For 10 crystals that contain tantalum, I calculated the bulk modulus and transverse speed of sound with PET-OMat-S in UPET 0.3.1. The results are in the table below. Whether each of these crystals can be made is not something these calculations reveal, and a number of them exist only on paper.

```
crystal    structure  bulk modulus (GPa)  transverse speed of sound (km/s)
Ta7W            P2/m              195.18                               1.5
Ta2MnFe       P4/mmm              214.83                               2.5
TaCoCuIr        Pmmm              236.62                               2.7
HfTaSi          Pnma              168.89                               2.7
TaAlCoRu        Pmmm              207.13                               2.8
TaCo4W         F-43m              232.01                               3.0
TaCo4Mo        F-43m              214.29                               3.2
TaNbMoC2         R3m              265.33                               3.4
TaAl2SbO8         Cm              173.21                               3.7
TaSi3C4         P3m1              198.13                               4.5
```

In the table, TaSi3C4 has the highest transverse speed of sound and Ta7W the lowest transverse speed of sound, with values of 4.5 km/s and 1.5 km/s respectively. I see no clear relation between the transverse speed of sound and the bulk modulus in this table.